We calculated the maximum shift of a host atom, maximum gap near the Fermi level and defect formation energy of 10 point defects in crystals that contain magnesium with r2SCAN in the unnamed plane-wave code, and the table summarizes the results.

| crystal | crystal structure | defect | max. shift of a host atom (Å) | max. gap near the Fermi level (eV) | defect formation energy (eV) |
|---|---|---|---|---|---|
| MgZn3Cd2O6 | Cm | O interstitial, cell of 37 atoms | 0.810 | 1.133 | 0.77 |
| MgZn5Te3S3 | Pm | Zn-on-Te antisite (site 1 of 3), cell of 24 atoms | 0.459 | 0.207 | 3.44 |
| Mg2ZrTiS6 | R3 | Mg vacancy (site 2 of 2), cell of 39 atoms | 0.169 | 1.282 | 5.47 |
| MgS | P3m1 | Mg vacancy (site 6 of 8), cell of 63 atoms | 0.322 | 3.023 | 6.37 |
| Mg2ZnCdO4 | Cm | Cd-on-Zn antisite (site 2 of 2), cell of 32 atoms | 0.104 | 1.919 | 0.82 |
| Mg5Zn2O7 | C2/m | O vacancy (next to 5 Mg and 1 Zn), cell of 55 atoms | 0.471 | 2.712 | 6.51 |
| La4MgS6O | P6_3mc | S vacancy (3-fold site), cell of 23 atoms | 0.152 | 1.976 | 4.57 |
| Mg3AlGaO6 | R3m | Al interstitial, cell of 45 atoms | 1.322 | 1.932 | 2.58 |
| NaMgAs | P4/nmm | As interstitial, cell of 49 atoms | 0.595 | 0.450 | 1.97 |
| MgZn5S6 | Cm | S vacancy (site 1 of 6), cell of 35 atoms | 0.562 | 2.435 | 4.23 |

Of all the crystals listed, the Mg vacancy in MgS has the largest maximum gap near the Fermi level, at 3.023 eV. The smallest value belongs to the Zn-on-Te antisite in MgZn5Te3S3, at 0.207 eV. The defect formation energy and the maximum gap near the Fermi level tend to go together in this table: a higher defect formation energy usually comes with a larger maximum gap near the Fermi level. The Zn-on-Te antisite in MgZn5Te3S3 and the Cd-on-Zn antisite in Mg2ZnCdO4 go against this trend. The Zn-on-Te antisite in MgZn5Te3S3 has the higher defect formation energy of the two (3.44 eV against 0.82 eV), yet its maximum gap near the Fermi level (0.207 eV) is smaller than that of the Cd-on-Zn antisite in Mg2ZnCdO4 (1.919 eV). The defect energies given here are for neutral defects, with atoms exchanged with the pure elements.